# Table of volume per atom, formation energy and band gap for crystals of 5 elements

Here are 13 crystals of 5 elements with their volume per atom, formation energy and band gap. The values come from PBEsol calculations run in the unnamed plane-wave code. Mean atomic mass comes from the formula alone, not from the calculations.

```
crystal,structure,mean atomic mass (u),volume per atom (Å³),formation energy (eV/atom),band gap (eV)
In4Cu4Te3SeS4,P1,81.47,24.2,-0.34,0.000
Ca6Ag6SbAsP4,P-6,67.13,20.2,-0.78,0.000
ScIn4BAs5N,P3m1,75.31,23.8,-0.05,0.000
AlGa2In3As3N3,P3m1,64.81,18.8,-0.06,0.000
MgZnCdSnO4,Pmmm,48.10,12.3,-1.34,0.000
Li2In4Bi2SeS3,C2,88.86,27.3,-0.51,0.000
CdCu2SiTe3Se,Cm,91.17,25.9,-0.18,0.293
Cs2InAgBrCl5,I4mm,74.57,28.7,-1.42,0.589
PdPt3Te2Se2S4,P1,102.75,22.1,-0.30,0.861
GaAg2BSe2S2,C2,64.79,19.7,-0.32,1.139
Li4Hg2SiGeO8,Pm,41.10,11.5,-1.81,1.393
Li4TaNb2BiO12,R3,39.77,10.7,-2.31,1.994
HfSiGe4Sn2O16,P1,41.27,16.5,-1.91,3.035
```

As a rule, though with exceptions, the formation energy is higher where the mean atomic mass is higher. Li2In4Bi2SeS3 and AlGa2In3As3N3 go against this. Li2In4Bi2SeS3 has the higher mean atomic mass of the two (88.86 u against 64.81 u), yet its formation energy is lower: -0.51 eV/atom against -0.06 eV/atom.

As usual with PBEsol, the calculated band gaps tend to come out smaller than measured values. These results don't show whether each crystal can be made. Some have only been described on paper.